**Crystals of space group P3m1: band gap and mean nearest-neighbour distance**

For 12 crystals of space group P3m1, the band gap and mean nearest-neighbour distance were calculated with PBEsol+D3(BJ) in GPAW 26.7.0 and are given in the table. Unlike the other values, the mean atomic mass is obtained from the formula alone.

| crystal | band gap (eV) | mean nearest-neighbour distance (Å) | mean atomic mass (u) |
|---|---|---|---|
| Zn3BeS4 | 2.7 | 2.218 | 41.67 |
| GeC | 2.0 | 1.971 | 42.32 |
| Zn3BeSe4 | 1.8 | 2.336 | 65.13 |
| Zn3BeTe4 | 1.7 | 2.521 | 89.44 |
| SiC | 1.6 | 1.879 | 20.05 |
| SnC | 1.0 | 2.161 | 65.36 |
| Ga8Se5S3 | 0.9 | 2.405 | 65.55 |
| Al3Sb2As | 0.5 | 2.538 | 66.56 |
| Ga2InSb3 | 0.0 | 2.644 | 103.26 |
| Cu2PI | 0.0 | 2.280 | 71.24 |
| Hg4TeSe3 | 0.0 | 2.654 | 145.86 |
| Al3Bi2As | 0.0 | 2.576 | 95.64 |

Crystals with a higher mean atomic mass tend to have a larger mean nearest-neighbour distance as well. This does not hold for Cu2PI and Ga8Se5S3. The mean atomic mass of Cu2PI is higher, 71.24 u against 65.55 u, while its mean nearest-neighbour distance is smaller, 2.280 Å against 2.405 Å. In the series SiC 1.879 Å, GeC 1.971 Å, SnC 2.161 Å, one element moves down its group at each step, and the mean nearest-neighbour distance rises each time.

Calculations with PBEsol+D3(BJ) usually underestimate band gaps compared with measurement.